Calculated formation energy, effective electron mass and minimum direct gap of crystals that contain sulfur

For 11 crystals that contain sulfur, the formation energy, effective electron mass and minimum direct gap were calculated with GPAW at the PBE level. The results are given in the table. The mean atomic mass was determined from the formula of each crystal, not from the calculations.

| crystal | formation energy (eV/atom) | mean atomic mass (u) | electron mass (mₑ) | minimum direct gap (eV) |
|---|---|---|---|---|
| Rb2Al2SO3 (R-3m) | -2.159 | 38.1 | 0.371 | 3.078 |
| BaLi2S2 (P-3m1) | -1.608 | 43.1 | 0.664 | 3.060 |
| BaNa2S2 (P-3m1) | -1.492 | 49.5 | 0.291 | 2.919 |
| K8SeS3 (Pm-3m) | -1.085 | 40.7 | 0.353 | 2.246 |
| YAgSO (Pmm2) | -1.634 | 61.2 | 0.472 | 1.159 |
| Pt2Sn2SeS7 (Cm) | -0.394 | 77.6 | 0.460 | 1.084 |
| CuInS2 (P6_3/mmc) | -0.397 | 60.6 | 0.204 | 0.982 |
| CuAu2TeS3I (Cm) | -0.009 | 101.0 | 0.556 | 0.761 |
| ZrSn3S8 (R-3m) | -0.632 | 58.7 | 0.479 | 0.748 |
| FeS2 (Pa-3) | -0.519 | 40.0 | 0.374 | 0.454 |
| GaCuSeS (I2_12_12_1) | -0.528 | 61.1 | 0.065 | 0.288 |

Of all entries, Rb2Al2SO3 has the largest minimum direct gap and GaCuSeS the smallest, with 3.078 eV and 0.288 eV respectively. A higher formation energy is, in most cases, accompanied by a smaller minimum direct gap. Not every pair fits. For Pt2Sn2SeS7 the formation energy is -0.394 eV/atom and the minimum direct gap is 1.084 eV. For ZrSn3S8 they are -0.632 eV/atom and 0.748 eV. The minimum direct gap of Pt2Sn2SeS7 is larger, although its formation energy is higher. A further exception is observed for CuAu2TeS3I and GaCuSeS: the formation energy of CuAu2TeS3I is higher (-0.009 eV/atom against -0.528 eV/atom), but its minimum direct gap is larger than that of GaCuSeS (0.761 eV against 0.288 eV).

The possibility of making all of these crystals is not shown by these calculations, and some of the crystals exist only on paper.